We calculated densities of states near the Fermi level for 15 crystals of space group P-3m1 with r2SCAN in Quantum ESPRESSO, and the results are collected in the table below. The crystal structures had been relaxed beforehand with PBEsol. Keep in mind that the mean atomic mass is taken from the formula rather than calculated.

```
crystal   mean atomic mass (u)  DOS within 0.2 eV of the Fermi level (states/eV per atom)
TiVN2                       32                                                       0.34
Mn2NiO3                     36                                                       1.13
NbVN2                       43                                                       0.42
Co2PdSi6                    44                                                       0.24
TiAl2Ni3                    46                                                       0.34
TiAl2Co3                    46                                                       0.39
Ba2CaSi6                    54                                                       0.27
Ba2SrSi6                    59                                                       0.29
HfNb2CN2                    67                                                       0.37
TiAl2Pd3                    70                                                       0.34
CuAuO2                      73                                                       0.91
TiTa2C3                     74                                                       0.30
HfTa2C3                     96                                                       0.27
TiAl2Pt3                   115                                                       0.49
WMo2                       125                                                       0.73
```

Knowing the mean atomic mass of a crystal here tells you little about its density of states near the Fermi level. For CuAuO2 and TiTa2C3 the mean atomic mass is almost equal (73 u vs. 74 u), whereas the density of states near the Fermi level is clearly different (0.91 states/eV per atom vs. 0.30 states/eV per atom). Of all the crystals listed, Mn2NiO3 has the highest density of states near the Fermi level (1.13 states/eV per atom) and Co2PdSi6 the lowest (0.24 states/eV per atom).